Crystals that contain scandium compared by minimum direct gaps

Below are minimum direct gaps of 13 crystals that contain scandium. None of the values is measured. They were computed in VASP with HSE06. The geometries are PBEsol-relaxed. The mean atomic mass is not a calculated result. It follows from the formula.

```
crystal             mean atomic mass (u)  minimum direct gap (eV)
ScGaO3 (R-3)                          33                    6.015
Sc2O3 (P-3m1)                         28                    5.684
KScHf2O6 (Amm2)                       54                    5.638
La2ScAlO6 (I4/m)                      45                    4.950
ScAlGaInO6 (R3)                       35                    4.826
Y3ScSi6N8O6 (Cm)                      29                    4.518
ScAl2BiO6 (I-42m)                     40                    3.758
YScAl2In2N6 (P3m1)                    42                    3.115
Ca2ScNbO6 (P4/mmm)                    31                    2.771
Sc5AlN6 (P-6m2)                       28                    2.664
Y2ScAlN4 (C2/m)                       38                    2.347
YScAlN3 (C2/m)                        34                    1.533
Sc2GaInS6 (P-6m2)                     47                    1.230
```

The minimum direct gap spans from 1.230 eV for Sc2GaInS6 to 6.015 eV for ScGaO3. No clear trend links the mean atomic mass to the minimum direct gap here. A mean minimum direct gap of 4.770 eV holds for the 8 crystals that contain oxygen. The remaining ones average 2.178 eV.

Not all of these crystals are known to be makeable. The calculations do not settle this. Some exist only on paper.